# Calculated mean nearest-neighbour distance, work function and density of states near the Fermi level of films that contain nickel

The table lists the mean nearest-neighbour distance, work function and density of states near the Fermi level of 8 films that contain nickel. All values were calculated with LDA in CP2K.

| crystal | crystal structure | film | mean nearest-neighbour distance (Å) | work function (eV) | DOS within 0.2 eV of the Fermi level (states/eV per atom) |
|---|---|---|---|---|---|
| LaNi2Si(11-20) | R-3m | 4.0 Å | 2.41 | 3.99 | 1.0 |
| TlNi2TeS(101) | – | 7 Å, Te at the surface | 2.35 | 4.49 | 1.0 |
| NiTe(11-20) | NiAs type | 6.0 Å | 2.50 | 4.79 | 0.8 |
| Ni3Sn2Bi2(001) | C2/m | 10.4 Å | 2.54 | 4.44 | 0.6 |
| NiGe(11-20) | R-3m | 9.8 Å | 2.35 | 4.61 | 0.6 |
| Al4Ni3(001) | C2/m | 9.1 Å | 2.35 | 4.51 | 0.5 |
| CoNiSi4(100) | Pmmn | 3.8 Å | 2.26 | 4.84 | 0.4 |
| AlNi(110) | CsCl type | 16.2 Å | 2.42 | 4.86 | 0.4 |

TlNi2TeS(101) and Al4Ni3(001) are close in work function (4.49 eV, 4.51 eV) but not in density of states near the Fermi level (1.0 states/eV per atom, 0.5 states/eV per atom). Where the work function is larger, the density of states near the Fermi level is usually lower. An exception is NiTe(11-20). Its work function is larger than that of Al4Ni3(001) (4.79 eV against 4.51 eV), but its density of states near the Fermi level is higher: 0.8 states/eV per atom against 0.5 states/eV per atom.